The table lists the energy above the bulk, minimum direct gap and ionisation energy of 14 sheets that contain antimony. The values were calculated with LDA in CP2K.

```
crystal               form  energy above the bulk (J/m²)  minimum direct gap (eV)  ionisation energy (eV)
Bi2Sb4Te3Se6      2 layers                         0.302                     0.48                    5.31
BiSbTeSe2         3 layers                         0.328                     0.41                    5.34
Sb2Te3            3 layers                         0.307                     0.26                    4.89
SbI3              3 layers                         0.152                     1.95                    6.16
BiSbN2F2          2 layers                         0.421                     1.84                    6.89
Ge3Sb2O9      single layer                         0.790                     4.23                    6.50
BiSbTe3           3 layers                         0.312                     0.32                    5.02
Sb4Se3S3      single layer                         0.475                     1.06                    5.27
SnSb2Te4          2 layers                         0.305                     0.32                    4.84
Bi2Sb2Te5S    single layer                         0.273                     0.94                    5.23
PbSb2Te4          2 layers                         0.314                     0.36                    4.93
Bi5SbTe9      single layer                         0.290                     1.17                    5.40
Ge2Sb2Se5     single layer                         0.270                     0.65                    5.21
Sn2BiSb3Te8       2 layers                         0.261                     0.35                    4.89
```

The lowest ionisation energy is found for SnSb2Te4, with 4.84 eV. The highest is found for BiSbN2F2, with 6.89 eV. The minimum direct gap and the ionisation energy tend to rise together. A larger minimum direct gap usually goes with a higher ionisation energy. Bi2Sb2Te5S goes against this tendency when set beside BiSbTeSe2. Its minimum direct gap is larger (0.94 eV against 0.41 eV). Its ionisation energy is lower (5.23 eV against 5.34 eV). The mean ionisation energy is 5.09 eV for the 9 crystals that contain tellurium. It is 6.01 eV for the rest.